Crystals of three elements: formation energy, elastic constant C33, bulk modulus and density

The 13 crystals of three elements in the following table are characterised by their formation energy, elastic constant C33, bulk modulus and density, each value being the result of a calculation with SevenNet-l3i5 in SevenNet 0.13.0.

| crystal | structure | formation energy (eV/atom) | C33 (GPa) | bulk modulus (GPa) | density (g/cm³) |
|---|---|---|---|---|---|
| SiGe3C2 | P6_3/mmc | 0.882 | 226.81 | 124.0 | 5.6 |
| SiSnC2 | P6_3mc | 0.413 | 345.75 | 154.4 | 5.4 |
| AlCoAg | R3m | 0.064 | 251.23 | 132.5 | 7.2 |
| MnCrAs2 | P-3m1 | -0.251 | 153.63 | 100.5 | 6.5 |
| PdIrGe | P4/nmm | -0.270 | 296.51 | 141.6 | 12.7 |
| Ni3PtSi8 | P4/mmm | -0.395 | 201.21 | 163.7 | 5.9 |
| Co2Pt3Si10 | I4/mmm | -0.485 | 178.53 | 151.4 | 7.4 |
| FeNi3Si4 | R3 | -0.498 | 271.24 | 210.5 | 6.3 |
| HfGeSe4 | I4_1/a | -0.647 | 106.10 | 71.2 | 6.6 |
| Al4CoIr2 | R-3m | -0.814 | 260.80 | 176.2 | 8.9 |
| Ta5MoN6 | P-31m | -0.857 | 800.54 | 349.9 | 13.8 |
| Sc2AlN3 | I4/mmm | -1.604 | 355.67 | 214.6 | 4.1 |
| AlAsO4 | P3_221 | -1.976 | 79.60 | 30.7 | 3.2 |

The highest elastic constant C33 in the table belongs to Ta5MoN6 and the lowest to AlAsO4, the two values being 800.54 GPa and 79.60 GPa. Comparing the elastic constant C33 with the bulk modulus, one finds that the two mostly rise together, a higher elastic constant C33 going with a higher bulk modulus in most of the table. A departure from this tendency is seen for PdIrGe and Ni3PtSi8. Of the two, PdIrGe has the higher elastic constant C33, 296.51 GPa compared with 201.21 GPa, whereas its bulk modulus, 141.6 GPa, is lower than the 163.7 GPa of Ni3PtSi8.